Let us work through a set of 11 nickel-doped crystals. Their density of states near the Fermi level and change in volume per atom were calculated with Quantum ESPRESSO at the PBEsol level and are listed below.

| crystal | crystal structure | defect | DOS within 0.4 eV of the Fermi level (states/eV per atom) | change in volume (%) |
|---|---|---|---|---|
| V6CoIr | Pm-3 | Ni-doped, cell of 32 atoms | 0.92 | 0.1 |
| Cu2Sb | P4/nmm | Ni-doped, cell of 24 atoms | 0.32 | −0.9 |
| V3Au | Pm-3n | Ni-doped, cell of 32 atoms | 1.37 | −1.4 |
| GaInTe2 | R-3m | Ni-doped, cell of 28 atoms | 0.32 | −3.3 |
| TiCrN2 | P4/mmm | Ni-doped, cell of 32 atoms | 0.52 | 0.1 |
| V3Co | Pm-3n | Ni-doped, cell of 32 atoms | 1.00 | 0.2 |
| MnTe | NiAs type | Ni-doped, cell of 36 atoms | 0.48 | −1.6 |
| CrFeB4 | P-6m2 | Ni-doped, cell of 24 atoms | 0.45 | 0.8 |
| HgPtSn | half-Heusler | Ni-doped, cell of 24 atoms | 0.43 | −1.7 |
| Cu | fcc | Ni-doped, cell of 27 atoms | 0.30 | −0.3 |
| CoSi2 | fluorite | Ni-doped, cell of 24 atoms | 0.31 | 0.5 |

Plotting change in volume per atom against density of states near the Fermi level for this table would show a scatter without a clear trend. If we pick out the 3 crystals that contain vanadium, their mean density of states near the Fermi level is 1.10 states/eV per atom, compared with 0.39 states/eV per atom for the remaining ones. Of all the crystals listed, Ni-doped V3Au has the highest density of states near the Fermi level, 1.37 states/eV per atom, while Ni-doped Cu has the lowest, 0.30 states/eV per atom.